For 10 crystals of four elements, the mean nearest-neighbour distance, formation energy and density of states near the Fermi level were calculated with PBEsol, using Quantum ESPRESSO. The table collects the results. The column of mean atomic masses is derived from the formulas rather than computed.

```
crystal             mean nearest-neighbour distance (Å)  formation energy (eV/atom)  DOS within 0.2 eV of the Fermi level (states/eV per atom)  mean atomic mass (u)
ZnCoPb2O4 (P4/mmm)                                 2.03                       −0.89                                                       0.50                    75
HgPtTeSe (P4/mmm)                                  2.78                       −0.01                                                       0.50                   151
ZrWMo2N4 (P2/m)                                    2.17                       −0.84                                                       0.44                    65
ZnSi2GeN4 (I-4)                                    1.86                       −0.54                                                       0.08                    31
SnPbSO2 (I4mm)                                     2.35                       −0.87                                                       0.35                    78
HfTiNb2N4 (P2/m)                                   2.16                       −1.59                                                       0.40                    59
Sc2MnSO3 (P-6m2)                                   2.09                       −2.39                                                       0.26                    32
HfSnNO (R3m)                                       2.26                       −1.62                                                       0.12                    82
AlIrWMo (Pmmm)                                     2.61                       −0.26                                                       0.48                   125
ZnCdCu2O4 (P4/mmm)                                 2.18                       −0.72                                                       0.49                    46
```

HgPtTeSe has the largest mean nearest-neighbour distance in the table, 2.78 Å, and ZnSi2GeN4 has the smallest, at 1.86 Å. Crystals with a larger mean nearest-neighbour distance mostly have a higher mean atomic mass as well. ZnCdCu2O4 and ZnCoPb2O4 go against the tendency. With 2.18 Å against 2.03 Å, the mean nearest-neighbour distance of ZnCdCu2O4 is larger, while its mean atomic mass, 46 u, is lower than that of ZnCoPb2O4, 75 u.